The table below lists 8 crystals of space group I4/m with their band gap and formation energy, all calculated with r2SCAN in VASP 6.6.1.

```
crystal    band gap (eV)  formation energy (eV/atom)
Hf5Te4               0.0                     -0.7177
Sr2TiSnO6            3.5                     -3.0065
Ta4NbC4              0.0                     -0.7389
Sr2HfSnO6            4.9                     -3.1412
Sr2GaSbO6            2.2                     -2.5207
Sr2ZrSnO6            4.8                     -3.0899
HfTiPb2O6            2.6                     -2.7021
Ca2NbSnO6            0.0                     -2.7031
```

Going down the group in the series Sr2TiSnO6 3.5 eV, Sr2ZrSnO6 4.8 eV, Sr2HfSnO6 4.9 eV, the band gap increases at every step. On the whole, the formation energy goes down as the band gap goes up: where the band gap is larger, the formation energy is mostly lower. For Sr2GaSbO6 against Ca2NbSnO6 it works the other way: the larger band gap belongs to Sr2GaSbO6 (2.2 eV against 0.0 eV), but the formation energy of Sr2GaSbO6 is higher (-2.5207 eV/atom against -2.7031 eV/atom).